The table below lists the density of states near the Fermi level and Fermi velocity of 6 crystals of the Cu3Au type, all of which were calculated with BLYP in SIESTA. The geometries entering the calculations had been obtained earlier by relaxation with PBE.

| crystal | DOS within 0.2 eV of the Fermi level (states/eV per atom) | mean Fermi velocity (×10⁵ m/s) |
|---|---|---|
| Mn3Ge | 1.2 | 1.9 |
| ZrIr3 | 0.7 | 5.1 |
| Zr3Al | 0.8 | 3.3 |
| FeNi3 | 0.7 | 3.3 |
| Fe3Ge | 0.8 | 2.7 |
| Ag3Ge | 0.3 | 10.2 |

A general tendency emerges from the data, in that a lower density of states near the Fermi level is usually found in crystals with a higher Fermi velocity. At the upper end of the density of states near the Fermi level values stands Mn3Ge with 1.2 states/eV per atom, and at the lower end stands Ag3Ge with 0.3 states/eV per atom.